**Crystals of space group R-3m, volume per atom and density**

I ran r2SCAN calculations in VASP on 9 crystals of space group R-3m to get their volume per atom and density. The table gives the results. The column with mean atomic mass is taken from the formula, not from any calculation.

```
crystal     mean atomic mass (u)  volume per atom (Å³)  density (g/cm³)
InBiTe2                      145                 33.73              7.1
Zr3Hf2Se10                    95                 22.28              7.1
Ta2Nb3As5                    102                 18.27              9.2
Ta2SiC                       100                 14.03             11.9
CuPt                         129                 13.64             15.7
Zr3NbC4                       52                 12.57              6.8
HfNi3                         89                 12.52             11.8
HfTa2Nb2C5                    79                 11.42             11.4
B13N2                         11                  7.16              2.6
```

On the whole, the volume per atom is larger where the mean atomic mass is higher. Compare CuPt with Zr3Hf2Se10: the first has the higher mean atomic mass (129 u against 95 u) and still the smaller volume per atom (13.64 Å³ against 22.28 Å³).